Crystals of space group P2/m that contain tungsten, shear modulus, longitudinal speed of sound, volume per atom and Poisson's ratio

This entry lists 6 crystals of space group P2/m that contain tungsten together with their shear modulus, longitudinal speed of sound, volume per atom and Poisson's ratio, which I obtained from PET-MAD-S 1.6 calculations in UPET.

```
crystal    shear modulus (GPa)  longitudinal speed of sound (km/s)  volume per atom (Å³)  Poisson's ratio
ReW3                     109.9                                 4.5                  15.6           0.3038
Ta2NbWO8                 102.2                                 6.5                  11.6           0.3235
Ta2NbWSe8                 56.4                                 4.0                  22.1           0.1134
TaW3                     104.8                                 4.3                  16.4           0.2872
W3MoSi8                  174.5                                 6.9                  13.3           0.1628
Ta2NbWS8                  66.6                                 5.1                  19.0           0.1654
```

There is a tendency for the Poisson's ratio to be lower in crystals whose volume per atom is larger, but it does not hold for every pair. TaW3 does not fit this: its volume per atom is larger than that of W3MoSi8 (16.4 Å³ against 13.3 Å³), yet its Poisson's ratio is higher (0.2872 against 0.1628). The Poisson's ratio ranges from 0.1134 for Ta2NbWSe8 to 0.3235 for Ta2NbWO8.